This table contains calculated volume per atom and density of states near the Fermi level for 13 crystals that contain chromium. Method: PBE. Code: GPAW. Mean atomic mass: computed from the formula, independent of the calculations.

```
crystal    structure  volume per atom (Å³)  mean atomic mass (u)  DOS within 0.2 eV of the Fermi level (states/eV per atom)
Sr2CrO4       I4/mmm                  13.2                 41.60                                                        0.4
CrW2           P-3m1                  15.1                139.89                                                        0.9
TaNbMnCr3        R3m                  13.7                 80.80                                                        1.4
CrP        NiAs type                  12.3                 41.48                                                        0.6
Cr2Al         I4/mmm                  12.6                 43.66                                                        0.9
CrW4            R-3m                  15.3                157.47                                                        0.5
Cr2AlC      P6_3/mmc                  11.1                 35.75                                                        0.9
CrGeTe2         Pnnm                  25.5                 94.96                                                        0.3
CrMo2         I4/mmm                  14.4                 81.30                                                        0.7
MnCr3GaIn       P4mm                  13.5                 65.91                                                        0.9
MnCr3AlGa       P4mm                  12.4                 51.27                                                        0.7
Ta3Cr3Ga2       Pmm2                  15.1                104.79                                                        0.9
Cr6AlSi         Pm-3                  11.8                 45.88                                                        0.7
```

Crystals with a larger volume per atom tend to have a higher mean atomic mass. Counter to this, Sr2CrO4 combines a larger volume per atom than MnCr3AlGa (13.2 Å³ against 12.4 Å³) with a lower mean atomic mass (41.60 u against 51.27 u). The volume per atom is largest for CrGeTe2 and smallest for Cr2AlC, at 25.5 Å³ and 11.1 Å³ respectively. Averaged over the 4 crystals that contain aluminium, the volume per atom is 12.0 Å³. The average over the others is 15.3 Å³.